# Crystals of two elements: calculated mean nearest-neighbour distance and formation energy

The mean nearest-neighbour distance and formation energy of 13 crystals of two elements are listed below. They were computed with VASP 6.6.1, using r2SCAN.

| crystal | mean nearest-neighbour distance (Å) | formation energy (eV/atom) |
|---|---|---|
| Mg2Sc (P6_3/mmc) | 3.2023 | 0.03 |
| SiSn (CsCl type) | 3.0104 | 0.67 |
| BN (wurtzite) | 1.5622 | -1.34 |
| CdF2 (rutile) | 2.2202 | -2.44 |
| Al2Ir (antifluorite) | 2.5335 | -0.80 |
| LaTe (CsCl type) | 3.4160 | -1.68 |
| Ca3Cd8 (Im-3m) | 3.0327 | -0.26 |
| VRu (Imma) | 2.5411 | -0.28 |
| Cd3P2 (Pn-3m) | 2.6847 | 0.07 |
| NbZn3 (Cu3Au type) | 2.7652 | -0.20 |
| Co2B (I4/mcm) | 2.1166 | -0.21 |
| VBe12 (I4/mmm) | 2.1470 | -0.11 |
| Ag2I3 (R-3c) | 2.9685 | -0.33 |

The data give no clear trend between the mean nearest-neighbour distance and the formation energy.